Minimum direct gaps of crystals that contain aluminium

Take 18 crystals that contain aluminium. Their minimum direct gaps, as listed below, were obtained from HSE06 calculations in VASP 6.6.1. All structures had already been relaxed with PBEsol. The values here were calculated on those structures. The mean atomic mass is the exception among the columns. It follows from the formula alone.

\begin{tabular}{lrr}
\hline
crystal & minimum direct gap (eV) & mean atomic mass (u) \\
\hline
AlIn4Sb5 (Imm2) & 0.75 & 109.51 \\
Al3GaSb4 (Amm2) & 1.25 & 79.71 \\
Al3GaSb4 (R3m) & 1.35 & 79.71 \\
GaAlSb2 (R3m) & 1.35 & 85.06 \\
Al6Sb5As (Pm) & 1.44 & 70.47 \\
ScAlGaN3 (I4mm) & 1.98 & 30.61 \\
AlBP2 (P3m1) & 2.07 & 24.93 \\
Al3InAs4 (Cm) & 2.08 & 61.93 \\
AlIn2N3 (Cmc2\_1) & 2.09 & 49.77 \\
Al2Te3 (I4\_1md) & 2.62 & 87.35 \\
LiAlS2 (P3m1) & 2.66 & 24.51 \\
YAlInN3 (C2/m) & 2.96 & 45.45 \\
AlAgS2 (I-42d) & 3.13 & 49.74 \\
AlP (wurtzite) & 3.24 & 28.98 \\
Sc2Al3B3N8 (Pm) & 3.53 & 19.71 \\
ScAl2Ga3N6 (P31m) & 4.10 & 32.68 \\
AlGaO3 (R-3c) & 4.83 & 28.94 \\
Mg2Sc2AlGaO8 (Pm) & 5.46 & 25.94 \\
\hline
\end{tabular}

Now compare the minimum direct gap with the mean atomic mass. Crystals whose minimum direct gap is larger mostly have a lower mean atomic mass. This is a tendency, not a strict rule. Compare AlAgS2 with AlBP2. The minimum direct gap is 3.13 eV for AlAgS2 and 2.07 eV for AlBP2. The mean atomic mass is 49.74 u for AlAgS2 and 24.93 u for AlBP2. So here the trend breaks, since the mean atomic mass of AlAgS2 is higher. ScAl2Ga3N6 and LiAlS2 are another case. Compare the minimum direct gap first: 4.10 eV for ScAl2Ga3N6 and 2.66 eV for LiAlS2. So ScAl2Ga3N6 has the larger minimum direct gap. Now the mean atomic mass: 32.68 u for ScAl2Ga3N6 and 24.51 u for LiAlS2. So the mean atomic mass of ScAl2Ga3N6 is higher, which goes against the tendency. Compare Al2Te3 and LiAlS2. Their minimum direct gap is nearly the same, 2.62 eV and 2.66 eV. Their mean atomic mass is clearly different, 87.35 u and 24.51 u.